This entry gives defect formation energy, outward shift of the neighbours and maximum shift of a host atom for 18 point defects in crystals that contain zirconium. The values come from PET-OMat-S calculations in UPET 0.3.1.

| crystal | crystal structure | defect | defect formation energy (eV) | mean outward shift of neighbours (Å) | max. shift of a host atom (Å) |
|---|---|---|---|---|---|
| ZrNCl | – | Zr vacancy, sheet, cell of 23 atoms | 12.045 | 0.1 | 0.1 |
| ZrC | rock salt | Zr vacancy, cell of 31 atoms | 8.718 | 0.1 | 0.1 |
| Zr2HfGeS8 | P-42m | Zr vacancy, cell of 23 atoms | 7.247 | 0.1 | 0.2 |
| Zr2Co2SbP | R3m | Sb vacancy, cell of 23 atoms | 4.890 | 0.0 | 0.1 |
| ZrHfTiN3 | P3m1 | N vacancy (next to 3 Hf and 3 Zr), cell of 23 atoms | 3.513 | 0.0 | 0.0 |
| ZrTiN | Pmn2_1 | Ti vacancy, cell of 23 atoms | 3.470 | 0.1 | 0.2 |
| ZrHf3C2N2 | Pm | N vacancy (next to 5 Hf and 1 Zr), cell of 31 atoms | 3.440 | 0.1 | 0.1 |
| Zr3N4 | Fd-3m | N vacancy, cell of 27 atoms | 3.336 | 0.0 | 0.1 |
| Zr2V2SiGe | P4mm | Ge-on-Zr antisite (5-fold site), cell of 24 atoms | 3.243 | 0.0 | 0.1 |
| Zr2HfTiN4 | Pmm2 | N vacancy (site 3 of 4), cell of 31 atoms | 3.158 | 0.1 | 0.1 |
| ZrTiN2 | R-3m | Zr vacancy, cell of 27 atoms | 2.609 | 0.1 | 0.1 |
| ZrMoN2 | P-6 | Mo vacancy (site 2 of 3), cell of 35 atoms | 2.513 | 0.1 | 0.1 |
| Zr2Al | P6_3/mmc | Al vacancy, cell of 35 atoms | 1.653 | 0.0 | 0.2 |
| Zr4CoAu | I422 | Zr-on-Co antisite, cell of 24 atoms | 1.201 | 0.1 | 0.2 |
| ZrHf2TeSe5 | – | Te-on-Se antisite (site 3 of 5), sheet, cell of 27 atoms | 0.771 | 0.0 | 0.1 |
| Zr2NbMoC4 | C2/m | C vacancy (next to 2 Mo, 1 Nb and 3 Zr), cell of 31 atoms | 0.127 | 0.1 | 0.2 |
| ZrNbCN | R3m | Zr-on-Nb antisite, cell of 28 atoms | -1.259 | 0.0 | 0.0 |
| ZrHfGe2O8 | I-4 | Hf-on-Ge antisite (site 2 of 2), cell of 24 atoms | -5.109 | 0.2 | 0.2 |

No clear trend connects defect formation energy with maximum shift of a host atom for these crystals. The defect formation energy is almost equal for the Ti vacancy in ZrTiN (3.470 eV) and the N vacancy in ZrHf3C2N2 (3.440 eV). The maximum shift of a host atom is not: 0.2 Å against 0.1 Å. For defect formation energy, the top value is 12.045 eV, for the Zr vacancy in ZrNCl. The bottom value is -5.109 eV, for the Hf-on-Ge antisite in ZrHfGe2O8. All defects are neutral. Energies refer to exchange of atoms with the pure elements.